**A comparison of band gap, density and mean nearest-neighbour distance across crystals of three elements**

For 11 crystals of three elements, we collect here the band gap, density and mean nearest-neighbour distance as obtained from PBEsol calculations carried out in Quantum ESPRESSO.

```
crystal    structure  band gap (eV)  density (g/cm³)  mean nearest-neighbour distance (Å)
RbInH4         I-4m2            3.2             3.11                                 1.96
Al5AsP4         Imm2            1.3             2.65                                 2.37
Ti3NbCo12       Cmmm            0.0             8.83                                 2.49
Y2Ge2O7         C2/c            4.0             4.73                                 1.84
Ba3GeO5       I4/mcm            2.9             6.12                                 2.18
Zn5TeS4        I-4m2            1.0             4.66                                 2.36
Li2AgN        P4/mmm            0.2             3.61                                 1.98
Hf4TaC5       I4/mmm            0.0            13.26                                 2.26
ScNbO4          Cmmm            2.1             4.76                                 1.99
Ga6InSb7        Imm2            0.0             5.61                                 2.65
TlAgSe2        I-42d            0.0             6.87                                 2.62
```

If we separate the 3 crystals that contain oxygen from the rest, their mean band gap is 3.0 eV, against 0.7 eV for the others. A larger band gap generally goes along with a smaller mean nearest-neighbour distance in this set. An example of an exception is provided by Al5AsP4 and Li2AgN. The band gap is larger for Al5AsP4 (1.3 eV) than for Li2AgN (0.2 eV), but the mean nearest-neighbour distance is larger for Al5AsP4, at 2.37 Å against 1.98 Å.